**Effective electron mass, volume per atom and minimum direct gap for a set of crystals that contain tantalum**

For this part of the work we calculated the effective electron mass, volume per atom and minimum direct gap of 6 crystals that contain tantalum, using PBE as implemented in VASP 6.6.1, and the results are collected in the table below. The mean atomic mass depends only on the formula, so it is not an outcome of the calculations.

```
crystal     structure  electron mass (mₑ)  volume per atom (Å³)  mean atomic mass (u)  minimum direct gap (eV)
ScTaO4         Cmc2_1                 2.3                13.096                    48                    3.441
ScTaO4         P2_1/c                 1.4                12.007                    48                    3.701
TaHO2          P4/mmm                 0.5                14.399                    53                    1.523
KYTaBiO6         P4mm                 0.5                17.407                    61                    2.235
Na3Ta2NbO9      P-3m1                 0.4                12.592                    45                    2.218
Ta2S5            Pbam                 0.4                27.470                    75                    0.573
```

There is a general tendency for the mean atomic mass to be higher where the volume per atom is larger, even if not every crystal follows it. This tendency does not hold everywhere. Na3Ta2NbO9 has a larger volume per atom than ScTaO4 (P2_1/c) (12.592 Å³ against 12.007 Å³), yet its mean atomic mass of 45 u is lower than the 48 u of ScTaO4 (P2_1/c). Among these crystals, Ta2S5 has the largest volume per atom, at 27.470 Å³, while ScTaO4 (P2_1/c) has the smallest, at 12.007 Å³.